The table lists the elastic constant C44 and c-axis Drude plasma energy of 10 crystals that contain hafnium, calculated with PBEsol in VASP.

```
crystal   structure  C44 (GPa)  c-axis Drude plasma energy (eV)
HfNiSi4        R-3m         94                            4.079
Hf2NbCN2       P3m1        222                            5.921
HfNbN        P4/nmm        107                            3.911
Hf2TiC2N       P3m1        206                            4.222
HfTiCO       P4/mmm        113                            5.462
HfTi2N3       P-3m1        214                            6.783
Hf2AlN         R-3m         91                            4.278
HfTi2CN2       P3m1        209                            5.510
HfNbSi2        R-3m        113                            3.393
Hf2TiN3      I4/mmm        130                            4.311
```

The highest c-axis Drude plasma energy belongs to HfTi2N3, at 6.783 eV. The lowest c-axis Drude plasma energy belongs to HfNbSi2, at 3.393 eV. Where the c-axis Drude plasma energy is higher, the elastic constant C44 is usually higher too. Compare Hf2AlN and HfNbSi2: c-axis Drude plasma energy 4.278 eV against 3.393 eV, elastic constant C44 91 GPa against 113 GPa. Despite the higher c-axis Drude plasma energy, Hf2AlN has the lower elastic constant C44. The same holds for HfTiCO against Hf2TiC2N: c-axis Drude plasma energy 5.462 eV against 4.222 eV, hence higher for HfTiCO, while the elastic constant C44 of HfTiCO (113 GPa) is lower than the 206 GPa of Hf2TiC2N. Of the listed crystals, 5 contain titanium. Their mean c-axis Drude plasma energy is 5.258 eV, against 4.316 eV for the remainder.